# Numerical experiment: density of states near the Fermi level, net spin moment per atom and degree of spin polarisation near the Fermi level of crystals of space group Cmmm

In this experiment 10 crystals of space group Cmmm were calculated with LDA in SIESTA 5.4.2, and their density of states near the Fermi level, net spin moment per atom and degree of spin polarisation near the Fermi level are set out below. The structures used here come from an earlier relaxation carried out with PBEsol. The mean atomic mass is not a calculated result. It follows directly from the chemical formula.

| crystal | mean atomic mass (u) | DOS within 0.2 eV of the Fermi level (states/eV per atom) | net moment per atom (μB) | degree of spin polarisation (%) |
|---|---|---|---|---|
| Fe3Ni2Pt | 80 | 0.66 | 1.592 | 35.6 |
| MnNi2Pt3Ru2 | 120 | 1.53 | 0.297 | 0.1 |
| CoW5 | 163 | 0.97 | 0.224 | 17.8 |
| VMnO4 | 28 | 0.51 | 0.494 | 33.7 |
| NbVO4 | 35 | 0.59 | 0.297 | 80.8 |
| MnNi2Pd2Pt3 | 121 | 1.44 | 0.631 | 17.7 |
| MnFe2Ni2Pt3 | 109 | 1.00 | 1.399 | 24.4 |
| MnCo2Ni5 | 58 | 1.32 | 1.076 | 29.3 |
| MnCr2Ni2Pt3 | 108 | 1.40 | 1.042 | 23.1 |
| Fe3Pd | 68 | 1.07 | 2.066 | 65.1 |

Sorting the table by degree of spin polarisation near the Fermi level shows the mean atomic mass decreasing for the most part. Fe3Ni2Pt and MnCo2Ni5 do not fit the pattern. With 35.6 %, Fe3Ni2Pt has a higher degree of spin polarisation near the Fermi level than MnCo2Ni5 with 29.3 %, yet the mean atomic mass of Fe3Ni2Pt (80 u) is higher than that of MnCo2Ni5 (58 u).